**Table: density, minimum direct gap and volume per atom for crystals that contain germanium**

For 12 crystals that contain germanium I calculated the density, minimum direct gap and volume per atom with SCAN+rVV10, using VASP 6.6.1, and the following table sets out the results.

| crystal | density (g/cm³) | minimum direct gap (eV) | volume per atom (Å³) |
|---|---|---|---|
| GeF3 (Fm-3m) | 3.33 | 4.714 | 16.1 |
| Mg2SiGeO6 (C2/m) | 4.78 | 4.485 | 8.5 |
| Mg2GeSnO6 (C2/m) | 5.64 | 3.109 | 9.9 |
| Mg2TiGeO6 (C2/m) | 4.73 | 2.844 | 9.3 |
| In2Ge2O7 (C2/m) | 5.70 | 2.632 | 12.9 |
| TiPtGe (half-Heusler) | 10.23 | 2.064 | 17.1 |
| GeS (P3m1) | 3.69 | 2.034 | 23.6 |
| GeSe2 (I-42d) | 4.76 | 1.988 | 26.8 |
| TaIrGe (half-Heusler) | 14.25 | 1.874 | 17.3 |
| AlGeP (P3m1) | 3.42 | 1.346 | 21.1 |
| CdGeP2 (I-42d) | 4.62 | 1.180 | 22.2 |
| GeSe (P3m1) | 4.77 | 1.103 | 26.4 |

Where the volume per atom is larger, the minimum direct gap is mostly smaller. I would point to GeF3 and Mg2TiGeO6 as a case that goes against this. Although GeF3 has the larger volume per atom (16.1 Å³, compared with 9.3 Å³), its minimum direct gap (4.714 eV) is larger than that of Mg2TiGeO6 (2.844 eV). GeSe2 and CdGeP2 break the tendency too. I get a larger volume per atom for GeSe2 (26.8 Å³, compared with 22.2 Å³ for CdGeP2), but the minimum direct gap of GeSe2 is larger, at 1.988 eV compared with 1.180 eV. Of the crystals in the table, 4 contain oxygen. Their mean volume per atom is 10.2 Å³, against 21.3 Å³ for the remaining ones. At one end of the range in volume per atom stands GeSe2 with 26.8 Å³, at the other Mg2SiGeO6 with 8.5 Å³.